**Mean nearest-neighbour distance, density and formation energy of crystals of space group Pmm2**

The table below lists mean nearest-neighbour distance, density and formation energy for 17 crystals of space group Pmm2. All values were calculated with PBE in Quantum ESPRESSO 7.5.

| crystal | mean nearest-neighbour distance (Å) | density (g/cm³) | formation energy (eV/atom) |
|---|---|---|---|
| ZnFeNiAg | 2.5819 | 8.72 | 0.155 |
| Co2NiRh | 2.5297 | 9.75 | 0.021 |
| RhRu11 | 2.6463 | 12.21 | -0.002 |
| Ga3InSbN3 | 2.1350 | 6.30 | -0.066 |
| Ni3Cu3Sn2 | 2.6126 | 9.16 | -0.069 |
| Sn4Te2SeS | 2.9903 | 5.84 | -0.336 |
| Zr3Ti5Si8 | 2.6531 | 4.74 | -0.528 |
| VMo3P4 | 2.4292 | 6.73 | -0.726 |
| Ta2NbAlCN3 | 2.1282 | 10.63 | -0.809 |
| AuSn2BiO6 | 2.0994 | 8.52 | -0.999 |
| ZrHfNb2N4 | 2.2292 | 9.41 | -1.394 |
| CaSn2PbO6 | 2.1366 | 6.86 | -1.669 |
| SrSn2PbO6 | 2.1745 | 7.36 | -1.707 |
| ZrTiGe2O6 | 1.9555 | 4.55 | -2.200 |
| LaNbPb2O6 | 2.0936 | 6.75 | -2.204 |
| Zr2SnPbO6 | 2.1275 | 6.75 | -2.426 |
| Sr2HfTiO6 | 2.0974 | 6.14 | -3.237 |

Crystals with a larger mean nearest-neighbour distance mostly have a higher formation energy as well. It is a tendency, not a strict rule. Compare Sn4Te2SeS with ZnFeNiAg. Sn4Te2SeS has the larger mean nearest-neighbour distance of the two, 2.9903 Å against 2.5819 Å. Its formation energy is still lower, -0.336 eV/atom against 0.155 eV/atom. Split the table by whether the crystals contain oxygen. The 7 that do average -2.063 eV/atom in formation energy, the others -0.375 eV/atom.